Calculated change in volume per atom and distance to the site's neighbours for tellurium-doped crystals

For 8 tellurium-doped crystals, the change in volume per atom and distance to the site's neighbours were calculated with r2SCAN using VASP. The results are collected in the following table.

| crystal | crystal structure | defect | change in volume (%) | mean distance to neighbours (Å) |
|---|---|---|---|---|
| AlGa2SbAs2 | P3m1 | Te-doped, cell of 24 atoms | 3.3 | 2.748 |
| AlIn3As4 | P-43m | Te-doped, cell of 32 atoms | 2.6 | 2.858 |
| WP2 | Cmc2_1 | Te-doped, cell of 36 atoms | 1.9 | 2.392 |
| Sn | diamond | Te-doped, cell of 32 atoms | 1.8 | 3.006 |
| Nb3AsP2 | C2 | Te-doped, cell of 36 atoms | 1.8 | 2.687 |
| Mg2SeS | P-4m2 | Te-doped, cell of 32 atoms | 1.6 | 2.724 |
| YAs | rock salt | Te-doped, cell of 32 atoms | 1.1 | 3.039 |
| Si | diamond | Te-doped, cell of 54 atoms | 0.9 | 2.641 |

Knowledge of the distance to the site's neighbours of a crystal in this table gives little indication of its change in volume per atom.